Calculated values of band gaps across crystals of space group P3

What follows is a table of band gaps for 8 crystals of space group P3, computed with VASP at the HSE06 level. Structural relaxation was done in a separate, earlier step with PBEsol, and the values here were computed on the resulting structures. The mean atomic mass in the table is not a result of the calculations but follows directly from the chemical formula.

| crystal | mean atomic mass (u) | band gap (eV) |
|---|---|---|
| Si3SnO8 | 27.6 | 5.33 |
| BaLi2MgAsPO8 | 29.2 | 6.30 |
| Li2MgPbAsPO8 | 34.2 | 5.98 |
| Sc2AlGa3PN5 | 35.6 | 3.45 |
| TiSi3O8 | 21.7 | 6.06 |
| Y6AlGaCd2S14 | 54.3 | 3.18 |
| TiSi2SnO8 | 29.2 | 5.41 |
| Cr3Ag2TeSe4S2 | 73.3 | 0.00 |

Across the table, crystals with a higher mean atomic mass tend to have a smaller band gap, although the trend is not strict. One departure from this trend is Li2MgPbAsPO8: its mean atomic mass of 34.2 u is higher than that of Si3SnO8 (27.6 u), yet its band gap, 5.98 eV, is larger than the 5.33 eV of Si3SnO8. Of all entries, BaLi2MgAsPO8 has the largest band gap, at 6.30 eV, while Cr3Ag2TeSe4S2 has the smallest band gap, at 0.00 eV. Whether every crystal in this set can be made is not something these calculations reveal, and some of the structures exist only on paper.